# Band gaps for a set of crystals of space group Pbca

Calculations with PBE in CP2K were carried out for 6 crystals of space group Pbca. The table gives the resulting band gaps. The structures used here are those obtained from a relaxation with PBEsol. The mean atomic mass is not a product of the calculations. It is fixed by the chemical formula.

| crystal | mean atomic mass (u) | band gap (eV) |
|---|---|---|
| PdS2 | 56.8 | 0.000 |
| ZnSeO3 | 38.5 | 4.056 |
| TiO2 | 26.6 | 2.311 |
| NiP | 44.8 | 0.000 |
| SiO2 | 20.0 | 5.716 |
| SnO2 | 50.2 | 1.088 |

In most cases, a crystal with a higher mean atomic mass has a smaller band gap. ZnSeO3 and TiO2 run against this tendency. ZnSeO3 has the higher mean atomic mass of the two (38.5 u against 26.6 u), yet its band gap is larger (4.056 eV against 2.311 eV).

The band gaps from PBE should be read with the usual reservation that they are typically smaller than those measured.